For a first look at crystals that contain silicon, the table shows the formation energy and Fermi velocity of 9 of them, as calculated with WC in SIESTA 5.4.2.

\begin{tabular}{lrrr}
\hline
crystal & structure & formation energy (eV/atom) & mean Fermi velocity (×10⁵ m/s) \\
\hline
ZrRuSiN & R3m & -0.6242 & 2.21 \\
Hf2SiC & Imm2 & -0.3638 & 3.32 \\
ZrWSiN & R3m & -0.6455 & 3.41 \\
LiSi2 & CdI2 type & 0.0407 & 5.59 \\
TaSiGeC & R3m & 0.3124 & 5.66 \\
CaSi2 & CdI2 type & -0.4459 & 6.59 \\
Si2GeC & R3m & 0.3354 & 7.68 \\
InSi & I-4m2 & 0.3655 & 10.41 \\
SiGe & I-4m2 & 0.2490 & 13.18 \\
\hline
\end{tabular}

The Fermi velocity runs from 2.21 ×10⁵ m/s for ZrRuSiN up to 13.18 ×10⁵ m/s for SiGe. As a general tendency, the formation energy is higher where the Fermi velocity is higher. Here is one case that does not fit: the Fermi velocity is 6.59 ×10⁵ m/s for CaSi2 and 5.59 ×10⁵ m/s for LiSi2, while the formation energy is -0.4459 eV/atom for CaSi2 and 0.0407 eV/atom for LiSi2, so CaSi2 has the lower formation energy of the two. Here is one more case that breaks the pattern. The Fermi velocity is higher for SiGe (13.18 ×10⁵ m/s) than for Si2GeC (7.68 ×10⁵ m/s), yet the formation energy of SiGe, 0.2490 eV/atom, is lower than the 0.3354 eV/atom found for Si2GeC. Averaged over the 3 crystals that contain germanium, the Fermi velocity is 8.84 ×10⁵ m/s. Over all the others, it is 5.25 ×10⁵ m/s.